Poisson's ratio and elastic constant C44 of crystals that contain oxygen

7 crystals that contain oxygen. Columns: Poisson's ratio and elastic constant C44. Values calculated with AM05, run in Quantum ESPRESSO 7.5.

```json
[
  {"crystal": "WO3 (P4/nmm)", "Poisson's ratio": 0.26, "C44 (GPa)": 58},
  {"crystal": "HfO2 (fluorite)", "Poisson's ratio": 0.30, "C44 (GPa)": 70},
  {"crystal": "ZrO2 (fluorite)", "Poisson's ratio": 0.31, "C44 (GPa)": 67},
  {"crystal": "TiO2 (fluorite)", "Poisson's ratio": 0.35, "C44 (GPa)": 31},
  {"crystal": "CdO (rock salt)", "Poisson's ratio": 0.35, "C44 (GPa)": 46},
  {"crystal": "LuYO3 (P3m1)", "Poisson's ratio": 0.36, "C44 (GPa)": 87},
  {"crystal": "TiCO4 (F-43m)", "Poisson's ratio": 0.38, "C44 (GPa)": 47}
]
```

The highest elastic constant C44 belongs to LuYO3 (87 GPa) and the lowest to TiO2 (31 GPa). Elastic constant C44 versus Poisson's ratio: no discernible pattern. TiO2 31 GPa, ZrO2 67 GPa, HfO2 70 GPa. Elastic constant C44 increases with each step down the group.